Calculated values only: band gap and effective electron mass of 9 crystals of space group I-42m, obtained with VASP 6.6.1 at the r2SCAN level. Structures used here were first relaxed at the PBEsol level. Unlike the other columns, the mean atomic mass needs no calculation, only the formula.

| crystal | band gap (eV) | electron mass (mₑ) | mean atomic mass (u) |
|---|---|---|---|
| Tl2HgSiTe4 | 0.456 | 0.2 | 143 |
| CaAg2GeO4 | 0.766 | 0.3 | 49 |
| CsLaSn2O6 | 1.666 | 0.3 | 61 |
| BaSrHf2O6 | 4.491 | 0.6 | 68 |
| BaSrZr2O6 | 4.102 | 0.7 | 50 |
| Zr3HfO8 | 4.705 | 0.8 | 48 |
| ZrHf3O8 | 4.998 | 0.9 | 63 |
| LaScAl2O6 | 3.529 | 1.3 | 33 |
| BaTiAl2O6 | 1.734 | 1.5 | 34 |

Crystals with a higher mean atomic mass mostly have a smaller effective electron mass, though not in every case. Compare ZrHf3O8 with CaAg2GeO4. The mean atomic mass of ZrHf3O8 is 63 u, that of CaAg2GeO4 49 u, and yet the effective electron mass of ZrHf3O8 (0.9 mₑ) is larger than that of CaAg2GeO4 (0.3 mₑ). The effective electron mass ranges from 0.2 mₑ for Tl2HgSiTe4 to 1.5 mₑ for BaTiAl2O6.